The table lists the band gap and ionisation energy of 7 films with (11-20) faces, calculated with revPBE in GPAW. Before these calculations, all structures had been relaxed with r2SCAN.

| crystal | crystal structure | film | band gap (eV) | ionisation energy (eV) |
|---|---|---|---|---|
| CaGaGeH(11-20) | P3m1 | 4.2 Å | 0.60 | 3.9 |
| GeSnTeSe(11-20) | R3m | 4.2 Å | 0.98 | 4.5 |
| KYS2(11-20) | R-3m | 8.1 Å | 2.58 | 4.6 |
| MgCdS2(11-20) | R-3m | 15.2 Å | 0.99 | 5.0 |
| GaAlAs2(11-20) | R3m | 8.0 Å | 1.15 | 5.1 |
| CaCN2(11-20) | R-3m | 3.7 Å | 3.61 | 5.2 |
| MgCdSeS(11-20) | P3m1 | 12.5 Å | 2.01 | 5.8 |

A higher ionisation energy is, as a rule, accompanied by a larger band gap. GaAlAs2(11-20) and KYS2(11-20) go against this tendency. The ionisation energy of GaAlAs2(11-20) is higher (5.1 eV against 4.6 eV), yet its band gap is smaller: 1.15 eV against 2.58 eV.